The following minimum direct gap and mean nearest-neighbour distance values were obtained from CP2K 2026.2 calculations with PBE+D3. The set comprised 16 crystals of three elements.

| crystal | structure | minimum direct gap (eV) | mean nearest-neighbour distance (Å) |
|---|---|---|---|
| Cd2HgS3 | P3m1 | 0.4 | 2.55 |
| Hg3TeS2 | C2 | 0.5 | 2.49 |
| GaAlAs2 | P3m1 | 0.6 | 2.47 |
| Sn2PbC3 | P3m1 | 0.8 | 2.21 |
| Sn3SeS5 | P3m1 | 1.0 | 2.63 |
| Ga6AsP5 | P3m1 | 1.1 | 2.38 |
| CdHgI4 | P-4m2 | 1.5 | 2.84 |
| InAgCl4 | C2/m | 1.7 | 2.58 |
| KIO3 | R3m | 1.8 | 2.12 |
| BiPF10 | P-1 | 1.8 | 1.79 |
| BiSBr | Pnma | 2.0 | 2.78 |
| Ga3AlN4 | Pm | 2.2 | 1.93 |
| CsLuS2 | R-3m | 2.8 | 2.90 |
| Rb3HI2 | P4/mmm | 3.3 | 3.33 |
| K3HI2 | P4/mmm | 3.6 | 3.14 |
| GaPO4 | P3_121 | 4.4 | 1.60 |

The mean nearest-neighbour distance was largest for Rb3HI2 (3.33 Å) and smallest for GaPO4 (1.60 Å). Across these crystals, the mean nearest-neighbour distance gave no useful indication of the minimum direct gap.